The table below gives the Debye temperature, bulk modulus and formation energy of 8 crystals of space group C2/m that contain ruthenium, calculated with MACE-MPA-0 in MACE.

\begin{tabular}{lrrr}
\hline
crystal & elastic Debye temperature (K) & bulk modulus (GPa) & formation energy (eV/atom) \\
\hline
Al6Pt5Ru & 309.78 & 188.4 & -0.939 \\
Sr2HfRuO6 & 393.88 & 156.9 & -2.734 \\
CoRuSi4 & 407.52 & 167.3 & -0.424 \\
Ir6Ru & 461.06 & 430.4 & -0.017 \\
TiRu3O8 & 491.63 & 215.0 & -1.606 \\
CoRu & 495.21 & 254.5 & 0.135 \\
Fe3Ni8Ru & 498.39 & 209.2 & -0.027 \\
Ca2ScRuO6 & 548.31 & 149.9 & -2.611 \\
\hline
\end{tabular}

There is a general tendency for the formation energy to be higher where the bulk modulus is higher. An exception can be seen in TiRu3O8, whose bulk modulus (215.0 GPa) is higher than that of CoRuSi4 (167.3 GPa), while its formation energy (-1.606 eV/atom) is lower than that of CoRuSi4 (-0.424 eV/atom). In the table, Ir6Ru has the highest bulk modulus and Ca2ScRuO6 the lowest bulk modulus, with values of 430.4 GPa and 149.9 GPa respectively.